**Change in volume per atom and distance to the site's neighbours of oxygen-doped crystals**

The following table holds calculated change in volume per atom and distance to the site's neighbours for 10 oxygen-doped crystals. VASP was used with r2SCAN for all of them.

```
crystal    crystal structure                     defect  change in volume (%)  mean distance to neighbours (Å)
Ca3AsCl3               Pm-3m  O-doped, cell of 28 atoms                 −2.06                           2.3591
Si3N4                 P6_3/m  O-doped, cell of 28 atoms                  0.99                           1.8088
Ca2AuN                  Cmcm  O-doped, cell of 32 atoms                 −0.78                           2.4540
SiC              zinc blende  O-doped, cell of 54 atoms                 −0.14                           2.0108
Ta2C               CdI2 type  O-doped, cell of 27 atoms                 −0.29                           2.2422
TaMoC2                 P-6m2  O-doped, cell of 48 atoms                 −0.15                           2.2618
TiN                NiAs type  O-doped, cell of 36 atoms                  0.10                           2.1659
Ga6PN5                  P3m1  O-doped, cell of 36 atoms                  1.25                           2.0693
LiHF2                   R-3m  O-doped, cell of 32 atoms                  0.51                           1.0411
AlGa5P3N3               P3m1  O-doped, cell of 48 atoms                  0.92                           2.1506
```

The change in volume per atom ranges from −2.06 % for O-doped Ca3AsCl3 to 1.25 % for O-doped Ga6PN5. The change in volume per atom and the distance to the site's neighbours tend to move in opposite directions. There may be exceptions. Not every pair follows the trend. For O-doped Ga6PN5, the change in volume per atom is 1.25 % and the distance to the site's neighbours is 2.0693 Å. For O-doped LiHF2, they are 0.51 % and 1.0411 Å. So O-doped Ga6PN5 has the larger change in volume per atom but the larger distance to the site's neighbours. 5 crystals in the table contain nitrogen. Their mean change in volume per atom is 0.50 %. The mean for the others is −0.43 %.